## Density of states near the Fermi level and Fermi velocity of crystals of two elements from calculation

The table below lists the density of states near the Fermi level and Fermi velocity of 8 crystals of two elements, calculated at the PBEsol level with SIESTA. The crystal structures used in these calculations had previously been relaxed at the PBE level. The mean atomic mass requires no calculation, as it is fixed by the chemical formula.

\begin{tabular}{lrrrr}
\hline
crystal & structure & DOS within 0.2 eV of the Fermi level (states/eV per atom) & mean Fermi velocity (×10⁵ m/s) & mean atomic mass (u) \\
\hline
NbN & wurtzite & 0.30 & 3.274 & 53.46 \\
CrSb & NiAs type & 0.53 & 4.778 & 86.88 \\
MnSb & NiAs type & 0.94 & 3.766 & 88.35 \\
Al3Co & R-3m & 0.51 & 5.134 & 34.97 \\
Co2Pd & CdI2 type & 0.89 & 3.651 & 74.76 \\
ReMo & R-3m & 0.91 & 6.343 & 141.08 \\
PtMo & Pmma & 0.75 & 3.632 & 145.52 \\
Ca2N & R-3m & 0.28 & 4.978 & 31.39 \\
\hline
\end{tabular}

A higher density of states near the Fermi level is mostly found in crystals whose mean atomic mass is also higher. Not all pairs follow the trend. For PtMo, the mean atomic mass is higher than for MnSb (145.52 u against 88.35 u), while the density of states near the Fermi level of PtMo (0.75 states/eV per atom) is lower than that of MnSb (0.94 states/eV per atom).